## Minimum direct gap, effective hole mass and effective electron mass for a set of crystals of three elements

Using Elk with LDA, we obtained the minimum direct gap, effective hole mass and effective electron mass of 10 crystals of three elements, listed below. We used structures previously relaxed at the rev-vdW-DF2 level. Unlike the other columns, the mean atomic mass follows from the composition.

\begin{tabular}{lrrrrr}
\hline
crystal & structure & mean atomic mass (u) & minimum direct gap (eV) & hole mass (mₑ) & electron mass (mₑ) \\
\hline
MoTeSe & P6\_3mc & 100.84 & 1.23 & 1.18 & 0.54 \\
Pb2SeS & Amm2 & 131.36 & 0.81 & 0.22 & 0.15 \\
CrWSe4 & P-6m2 & 91.95 & 0.44 & 1.50 & 1.34 \\
Sc2Ge2Se5 & P-3m1 & 70.00 & 0.72 & 0.77 & 0.22 \\
Sc4GeTe7 & P-3m1 & 95.47 & 0.97 & 0.34 & 0.60 \\
LiPO2 & P4mm & 17.48 & 1.51 & 0.85 & 0.56 \\
Sc2Ge2Te5 & P-3m1 & 97.02 & 0.80 & 0.75 & 0.49 \\
GeSnSe2 & Pmc2\_1 & 87.32 & 0.83 & 0.38 & 0.25 \\
Ge4TeSe3 & P4mm & 81.88 & 0.53 & 0.10 & 0.20 \\
Ge2SeS & Pmn2\_1 & 64.07 & 1.02 & 0.31 & 0.28 \\
\hline
\end{tabular}

In this set, the effective electron mass spans 0.15 mₑ (Pb2SeS) to 1.34 mₑ (CrWSe4). As a general tendency, the effective electron mass is larger in crystals whose effective hole mass is larger. The trend does not hold for Sc2Ge2Se5 and Sc4GeTe7. Although Sc2Ge2Se5 has the larger effective hole mass (0.77 mₑ versus 0.34 mₑ), its effective electron mass of 0.22 mₑ is smaller than the 0.60 mₑ of Sc4GeTe7.